We calculated the mean nearest-neighbour distance and density of 13 crystals of space group Pmn2_1 with PET-OMat-S. The runs were done in UPET. The table shows the results. Note on the mean atomic mass: it is taken from the formula. It was not calculated.

\begin{tabular}{lrrr}
\hline
crystal & mean nearest-neighbour distance (Å) & density (g/cm³) & mean atomic mass (u) \\
\hline
Pd2GePb & 2.642 & 10.60 & 123 \\
Hf2SiPb & 2.714 & 11.63 & 148 \\
GaInAs2 & 2.532 & 5.22 & 84 \\
CoAgGe2 & 2.450 & 7.68 & 78 \\
CoAuGe2 & 2.446 & 10.39 & 100 \\
Ga4CuAu & 2.625 & 8.62 & 90 \\
Ag3AsS4 & 2.348 & 4.71 & 66 \\
NiCuAuSn & 2.689 & 11.79 & 109 \\
Mn2AlBi & 2.611 & 8.24 & 86 \\
ZnCuSi2 & 2.430 & 5.07 & 46 \\
TiTaCo2Si2 & 2.393 & 8.47 & 67 \\
GeSnO4 & 1.964 & 6.33 & 43 \\
CoCuGe2 & 2.380 & 7.87 & 67 \\
\hline
\end{tabular}

The density ranges from 4.71 g/cm³ for Ag3AsS4 to 11.79 g/cm³ for NiCuAuSn. The density and the mean atomic mass tend to rise together. A higher density mostly goes with a higher mean atomic mass. The tendency does not hold for TiTaCo2Si2 and GaInAs2. The density of TiTaCo2Si2 is higher (8.47 g/cm³, against 5.22 g/cm³ for GaInAs2). Its mean atomic mass is lower (67 u, against 84 u). GaInAs2 is less dense than TiTaCo2Si2 because its atoms take up more room. The volumes per atom are 26.608 Å³ and 13.167 Å³. This outweighs the heavier atoms of GaInAs2. A further exception is GeSnO4 compared with Ag3AsS4. The density of GeSnO4 is higher, 6.33 g/cm³ compared with 4.71 g/cm³. Yet its mean atomic mass, 43 u, is lower than the 66 u of Ag3AsS4. The atoms of Ag3AsS4 are heavier than those of GeSnO4. They also take more room, with 23.226 Å³ per atom against 11.166 Å³. That makes Ag3AsS4 the less dense of the two. The mean density is 10.27 g/cm³ for the crystals that contain gold. There are 3 of them. The mean for all other crystals is 7.58 g/cm³.